### Computed density and mean nearest-neighbour distance across crystals that contain antimony

The following table gathers 6 crystals that contain antimony, together with their density and mean nearest-neighbour distance as calculated at the PBE level in VASP 6.6.1. Unlike the other columns, the mean atomic mass was not calculated but simply follows from the formula of each crystal.

```
crystal	structure	density (g/cm³)	mean nearest-neighbour distance (Å)	mean atomic mass (u)
AlInB4Sb6	Cm	5.5	2.3783	76
Ga5Sb2As3	R3m	5.2	2.5275	82
InBSbN	Cm	5.4	1.7872	65
In2SbP	C222	6.4	2.8105	96
Al3InSb3As	R3m	4.4	2.6209	79
Ga7Sb3As3P	P1	5.1	2.4993	79
```

As for the mean nearest-neighbour distance, the two ends of the range are marked by In2SbP with 2.8105 Å and by InBSbN with 1.7872 Å. On the whole, the mean atomic mass rises along with the mean nearest-neighbour distance: where the mean nearest-neighbour distance is larger, the mean atomic mass is usually higher too. Contrary to this tendency, Al3InSb3As has a larger mean nearest-neighbour distance than Ga5Sb2As3 (2.6209 Å against 2.5275 Å), while its mean atomic mass is lower (79 u against 82 u). Whether all of these crystals can be made is not something these calculations reveal, and some exist only on paper.